**Calculated density and formation energy for crystals that contain lead**

Here are 14 crystals that contain lead. For each I give the density and formation energy as I calculated them at the revPBE level with SIESTA 5.4.2.

| crystal | density (g/cm³) | formation energy (eV/atom) |
|---|---|---|
| La5Pb3 (P6_3/mcm) | 7.442 | -0.545 |
| BaTi3Pb2O9 (Cmmm) | 7.184 | -2.516 |
| SrTiSnPbO6 (F-43m) | 6.865 | -2.215 |
| CdPbTe2 (R-3m) | 7.214 | -0.362 |
| CuPbOF (P4/nmm) | 8.581 | -1.075 |
| Pb3TeSeS (Imm2) | 7.464 | -0.554 |
| CdPbSe2 (R-3m) | 7.153 | -0.560 |
| GeSnPb2 (P3m1) | 6.552 | 0.202 |
| ZrTiPb2O6 (P4/mmm) | 7.793 | -2.365 |
| Ba3Sr3Pb2S2 (P-4m2) | 4.636 | -1.114 |
| ZrTi2Pb3O9 (Cmmm) | 7.792 | -2.283 |
| CdPbS2 (R-3m) | 6.492 | -0.552 |
| LaInPb (I4_1md) | 7.544 | -0.317 |
| HfTaPb2O6 (P4/mmm) | 10.136 | -2.208 |

I looked for a trend between density and formation energy, but the values look scattered. HfTaPb2O6 comes out on top in density at 10.136 g/cm³, while Ba3Sr3Pb2S2 sits at the bottom with 4.636 g/cm³. I averaged the density separately: 6.197 g/cm³ for the 3 crystals that contain sulfur, and 7.660 g/cm³ for the rest. I find almost equal densities for BaTi3Pb2O9 and CdPbSe2, 7.184 g/cm³ and 7.153 g/cm³, yet the formation energy is -2.516 eV/atom for one and -0.560 eV/atom for the other.

Keep in mind that a calculation like this does not show whether each crystal can be made, and a few exist only on paper.